### Summary of substitution energy and change in volume per atom in bismuth-doped crystals

The table lists the substitution energy and change in volume per atom of 13 bismuth-doped crystals, calculated with r2SCAN in VASP.

\begin{tabular}{lrrrr}
\hline
crystal & crystal structure & defect & substitution energy (eV) & change in volume (\%) \\
\hline
Cd5Te4S & R3m & Bi-doped, cell of 30 atoms & 2.1 & 0.443 \\
Si & diamond & Bi-doped, cell of 54 atoms & 1.8 & 1.256 \\
SiGe3Sn2N8 & Pm & Bi-doped, cell of 28 atoms & 3.4 & 1.658 \\
TaSi4C5 & P3m1 & Bi-doped, cell of 40 atoms & 4.5 & 1.759 \\
Cs4Au7Sn2 & R-3m & Bi-doped, cell of 26 atoms & 0.4 & 1.922 \\
Rh3Sn2S2 & R-3m & Bi-doped, cell of 28 atoms & 1.9 & 2.068 \\
WSi2 & I4/mmm & Bi-doped, cell of 48 atoms & 4.6 & 2.140 \\
Zr3SiO8 & Cmmm & Bi-doped, cell of 24 atoms & 8.3 & 2.166 \\
HfSnS4 & Imma & Bi-doped, cell of 24 atoms & 5.1 & 2.421 \\
Ti2Si3Ge & P2 & Bi-doped, cell of 36 atoms & 2.0 & 2.424 \\
Nb4Al2CN & P-3m1 & Bi-doped, cell of 32 atoms & 5.7 & 2.839 \\
TaW2MoN4 & P-3m1 & Bi-doped, cell of 32 atoms & 6.4 & 3.532 \\
Ti2NbN3 & I4/mmm & Bi-doped, cell of 30 atoms & 7.6 & 4.365 \\
\hline
\end{tabular}

In this set, the change in volume per atom is largest for Bi-doped Ti2NbN3 (4.365 %) and smallest for Bi-doped Cd5Te4S (0.443 %). On the whole, entries whose substitution energy is higher also show a larger change in volume per atom. Despite a substitution energy of 2.1 eV, higher than the 0.4 eV of Bi-doped Cs4Au7Sn2, Bi-doped Cd5Te4S has a change in volume per atom of 0.443 %, which is smaller than the 1.922 % of Bi-doped Cs4Au7Sn2. Energies of the defects, all neutral, refer to exchange of atoms with the pure elements.